Table of density, maximum zone-centre phonon frequency without LO shift, minimum optical phonon frequency and density of states near the Fermi level for crystals that contain calcium

The following table contains calculated density, maximum zone-centre phonon frequency without LO shift, minimum optical phonon frequency and density of states near the Fermi level for 8 crystals that contain calcium. The calculations were done with PBEsol in the unnamed plane-wave code.

```
crystal	density (g/cm³)	max. phonon at Γ, no LO shift (cm⁻¹)	min. optical phonon at Γ (cm⁻¹)	DOS within 0.2 eV of the Fermi level (states/eV per atom)
CaNb2PbO6 (P4/mmm)	6.8	685.71	-78.01	0.3
SrCaNb2O6 (P4/mmm)	5.3	683.78	-86.65	0.2
SrCaNb2O6 (Fm-3m)	5.3	792.24	-153.19	0.2
CaFe2P2 (I4/mmm)	5.1	427.01	205.17	0.4
CaCuAs (P6_3/mmc)	5.1	244.23	83.07	0.1
CaCuO2 (P4/mmm)	4.9	600.50	114.57	0.2
BaCaO2 (R-3m)	3.6	537.68	-189.42	0.4
Ca3GaO (Pm-3m)	3.2	297.18	105.80	0.7
```

There is a general tendency for the maximum zone-centre phonon frequency without LO shift to be higher when the density is higher. The tendency does not hold for CaCuAs and BaCaO2. The density of CaCuAs is higher (5.1 g/cm³, against 3.6 g/cm³ for BaCaO2). Its maximum zone-centre phonon frequency without LO shift is lower (244.23 cm⁻¹, against 537.68 cm⁻¹). The lowest density in this set is that of Ca3GaO (3.2 g/cm³), and the highest is that of CaNb2PbO6 (6.8 g/cm³). Where the table shows a negative phonon frequency, the mode is imaginary. The structure in question is therefore not stable in the form I computed.